**Results for films with (110) faces: work function and net spin moment per atom**

Computed values of the work function and net spin moment per atom are given for 17 films with (110) faces. We used PBE within Quantum ESPRESSO.

```
crystal          crystal structure                    film  work function (eV)  net moment per atom (μB)
Hf2FeCoSi2(110)                  –  8 Å, Fe at the surface               3.802                       0.2
TiCo2Sn(110)               Heusler                   4.3 Å               4.111                       0.0
TiCo(110)                CsCl type                   6.3 Å               4.162                       0.0
NiCu(110)                     C2/m                   4.8 Å               4.333                       0.2
TiFe2Mo(110)                P4/mmm                   6.3 Å               4.488                       0.1
MnPtSb(110)           half-Heusler                   8.8 Å               4.499                       1.3
Zn2CoAu(110)                P4/mmm                   4.4 Å               4.521                       0.4
FeCo4(110)                  I4/mmm                   3.5 Å               4.569                       2.1
AlFe(110)                        –  8 Å, Al at the surface               4.571                       0.8
ZnFeNi2(110)                     –  8 Å, Fe at the surface               4.625                       1.0
Al2CoAg(110)                P4/mmm                   6.1 Å               4.689                       0.1
FeNi2(110)                  I4/mmm                   5.3 Å               4.718                       1.4
Fe2CoNi(110)                P4/mmm                   8.2 Å               4.730                       2.0
MnFeCoPt(110)                 P4mm                   8.2 Å               4.740                       2.2
Ni5Pd2(110)                      –  9 Å, Pd at the surface               4.771                       0.6
Fe2Co2NiPt(110)             P4/mmm                   8.2 Å               4.822                       1.7
Fe3Co2Pt(110)               P4/mmm                   7.8 Å               4.850                       2.1
```

Crystals with a larger net spin moment per atom tend to have a larger work function. The trend is not strict. An exception appears for FeCo4(110) and Ni5Pd2(110). Their net spin moments per atom are 2.1 μB and 0.6 μB, so the net spin moment per atom of FeCo4(110) is larger. Their work functions are 4.569 eV and 4.771 eV, so the work function of FeCo4(110) is smaller.

Fe3Co2Pt(110) has the largest work function in the table, at 4.850 eV. Hf2FeCoSi2(110) has the smallest, at 3.802 eV. The 3 crystals that contain titanium have a mean work function of 4.254 eV. The remaining crystals average 4.589 eV.